## Crystals of four elements: calculated minimum direct gaps

For 11 crystals of four elements, the minimum direct gaps were calculated with PBE, using ABINIT, and are summarised in the table. All calculations were performed on structures relaxed with PBEsol. The column of mean atomic mass is derived from the chemical formula alone.

```
crystal,structure,mean atomic mass (u),minimum direct gap (eV)
Ga3InAsP3,P3m1,61.48,0.7
YScAl2N4,Pmmm,30.48,0.8
RbKSn2O3,R-3m,58.57,1.0
Cs2TaNbO6,P4/mmm,63.57,1.4
BaCaTi2O6,Fm-3m,36.91,1.9
ScAlCu2O4,P2/m,32.88,2.0
Li4PC2N3,Amm2,12.48,2.2
ZrTiPb2O6,I4mm,64.95,2.6
Cs2MgH2F2,I4/mmm,47.16,3.9
BaSrHf2O6,P4/mmm,67.79,4.0
YScTa2O8,P2,51.98,4.2
```

No consistent tendency linking the minimum direct gap to the mean atomic mass is observed in the table. The minimum direct gap is largest for YScTa2O8, with 4.2 eV, and smallest for Ga3InAsP3, with 0.7 eV.